Calculated formation energy and volume per atom of 9 crystals of four elements (PBE+U, VASP). Mean atomic masses follow from the formulas, not from the calculations.

```
crystal      structure  formation energy (eV/atom)  volume per atom (Å³)  mean atomic mass (u)
Eu2HoTaO6       P2_1/c                      -3.596                 14.29                 74.58
Cs3TmFe2O6        Pnnm                      -2.012                 21.27                 64.61
SrNdNiO4          Cmcm                      -2.629                 13.01                 50.65
Co6PtGe2O9        R-3m                      -1.185                 13.22                 46.55
CrFeAsO5          C2/c                      -1.883                 12.35                 32.84
LiCrMo2O8          P-1                      -2.194                 13.83                 31.57
CsNiSi3O8           C2                      -2.689                 15.84                 31.07
Cr2SO4F2          C2/c                      -2.200                 12.91                 26.45
Li5V5Fe2O12         C2                      -2.292                  9.53                 24.71
```

At -1.185 eV/atom, the formation energy of Co6PtGe2O9 is the highest formation energy in the table. At -3.596 eV/atom, that of Eu2HoTaO6 is the lowest formation energy. Across the table, formation energy and volume per atom vary without a clear relation.